### Band gap and energy above the bulk for sheets that contain bismuth

For 14 sheets that contain bismuth, band gap and energy above the bulk were calculated with PBE+D3(BJ), using Quantum ESPRESSO.

| crystal | form | band gap (eV) | energy above the bulk (J/m²) |
|---|---|---|---|
| GaBiCS | 2 layers | 0.25 | 0.382 |
| Bi4Se5S | single layer | 0.97 | 0.394 |
| BiClO | single layer | 2.80 | 0.425 |
| InBi2SbTe6 | 2 layers | 0.35 | 0.472 |
| Bi2Sb2TeSe3S2 | single layer | 0.64 | 0.406 |
| InBiPCl | 3 layers | 0.00 | 0.720 |
| Bi2Te3 | single layer | 1.06 | 0.464 |
| BiIO | 2 layers | 1.58 | 0.317 |
| Bi4Te5Se | single layer | 1.05 | 0.453 |
| BiSb5Te9 | 2 layers | 0.41 | 0.482 |
| Bi2TeSe2 | 3 layers | 0.64 | 0.438 |
| BiSbS3 | 3 layers | 0.52 | 0.368 |
| GeBi2I2 | 2 layers | 0.00 | 0.270 |
| Bi4Sb2Te9 | single layer | 0.86 | 0.459 |

Between the energy above the bulk and the band gap of these crystals no clear connection appears.